Table of band gap and effective electron mass, crystals of four elements

Calculations with PBEsol in the unnamed code gave the band gap and effective electron mass shown here. The set covers 14 crystals of four elements. The mean atomic mass was not computed in these runs. It is set by the composition. Whether each crystal can be made is not known from these calculations. Some are paper structures only.

```
crystal      structure  mean atomic mass (u)  band gap (eV)  electron mass (mₑ)
BaCaSn2O6         Amm2                 51.08            1.2                 0.2
Sc2Al2InN5         R3m                 32.87            0.8                 0.5
Sr2NiTeO6         C2/m                 45.75            0.9                 1.2
BaCaTi2O6          R3m                 36.91            2.3                 0.9
NaLi5CdBr8        Immm                 53.96            3.2                 0.4
Zr2Hf2TiO10       R-3m                 49.82            2.0                 3.0
BaCdSO            Cmcm                 74.45            1.6                 0.2
Sr2ZrHfO6       P4/mmm                 54.09            3.5                 0.5
Zr3TiNi4Ge4      P-43m                 70.57            0.7                 0.7
Al7Sb2As4P         R3m                 54.50            0.5                 0.3
Mg2GeSnO6         C2/m                 33.59            2.3                 0.3
MgSn3C4N8         R-3m                 33.78            0.7                 0.6
Y2Al2InN5          R3m                 41.66            0.6                 0.4
SrZr2PbS6         Pmm2                 66.96            0.6                 0.3
```

- The band gap spans from 0.5 eV for Al7Sb2As4P to 3.5 eV for Sr2ZrHfO6.
- Sorting by effective electron mass does not sort the band gap in any clear way.
- Split the table by whether the crystals contain aluminium. The 3 that do have a mean band gap of 0.6 eV. The others have 1.7 eV.